Computed densities for crystals of space group R3m

Using PBEsol in GPAW, we calculated the densities of 14 crystals of space group R3m, and the results are collected in the table below. Unlike the other columns, the mean atomic mass was not calculated but simply read off the chemical formula.

| crystal | density (g/cm³) | mean atomic mass (u) |
|---|---|---|
| ZnPtSeO | 10.0 | 89 |
| Si4GeC5 | 3.8 | 25 |
| Li2AlCuAs2 | 4.2 | 42 |
| Ta2NbCo9 | 11.7 | 82 |
| InBP2 | 4.4 | 47 |
| Cd2AsCl | 4.9 | 84 |
| LiAlS2 | 2.1 | 25 |
| TaWN | 16.8 | 126 |
| NiCu2Ag3Sn2 | 9.8 | 93 |
| Ga5Sb3As2 | 5.4 | 86 |
| In3Au2Sn | 10.1 | 143 |
| SrGeS3 | 4.0 | 51 |
| CuBiPI | 7.1 | 108 |
| AuSbSe2 | 8.8 | 119 |

As a loose trend, the mean atomic mass is higher in those crystals whose density is higher. The trend is not without exceptions. The density of Ta2NbCo9 is higher than that of CuBiPI, 11.7 g/cm³ compared with 7.1 g/cm³, but the mean atomic mass of Ta2NbCo9 is lower: 82 u against 108 u. Heavier atoms do not guarantee a denser crystal. CuBiPI has them, yet its volume per atom, 25.2 Å³, is enough larger than that of Ta2NbCo9, 11.6 Å³, to leave it the less dense of the two. With a density of 10.0 g/cm³, ZnPtSeO nearly matches In3Au2Sn at 10.1 g/cm³, yet the two part company on mean atomic mass, with 89 u and 143 u. For density, TaWN sits at the upper end of the table with 16.8 g/cm³ and LiAlS2 at the lower end with 2.1 g/cm³.